**Crystals of three elements: minimum direct gaps**

For 8 crystals of three elements, the minimum direct gaps listed here come from calculations with HSE03, carried out in VASP 6.6.1. The structures themselves were not optimized in this step but had already been relaxed with PBE. One column stands apart: the mean atomic mass is read off the formula, not obtained from the calculations.

```
crystal,minimum direct gap (eV),mean atomic mass (u)
SnSiO4 (P2),4.14,35
Pb3Te2S (P-3m1),1.03,151
Pb2SeS (R-3m),0.82,131
ZnHgS2 (P3m1),1.18,83
Al3In2As5 (R3m),1.15,69
HfGe3Sn4 (P3m1),0.41,109
Si3SnO8 (C2),5.01,28
Ga2CdS4 (I-4),2.98,54
```

Of all the crystals listed, Si3SnO8 has the largest minimum direct gap, namely 5.01 eV, and HfGe3Sn4 the smallest, namely 0.41 eV. In most cases, the crystals with the larger minimum direct gap turn out to be the ones with the lower mean atomic mass. The trend does not always hold. Pb3Te2S has a larger minimum direct gap than HfGe3Sn4 (1.03 eV against 0.41 eV), yet its mean atomic mass is higher: 151 u compared with 109 u.